**Fermi velocity and density for a set of crystals that contain tungsten**

Consider 6 crystals that contain tungsten. For each of them, Fermi velocity and density were calculated with r2SCAN+rVV10, using the unnamed plane-wave code, and the results are collected in the table.

| crystal | structure | mean Fermi velocity (×10⁵ m/s) | density (g/cm³) |
|---|---|---|---|
| Ti2CuW | P4/mmm | 3.435 | 9.48 |
| Ti2InW | P4/mmm | 3.652 | 9.50 |
| Ti2NiW | P4/mmm | 3.558 | 9.64 |
| CuW | P4/mmm | 5.209 | 15.13 |
| TaWMo | I4mm | 8.118 | 15.68 |
| TaW | Cmmm | 6.579 | 18.19 |

Next, set density against Fermi velocity. On the whole, the crystals with a higher density are those with a higher Fermi velocity. Ti2NiW runs against this trend. Its density is higher than that of Ti2InW (9.64 g/cm³ against 9.50 g/cm³), yet its Fermi velocity is lower (3.558 ×10⁵ m/s against 3.652 ×10⁵ m/s). Averaged over the 3 crystals that contain titanium, the density comes to 9.54 g/cm³, compared with 16.33 g/cm³ for the rest.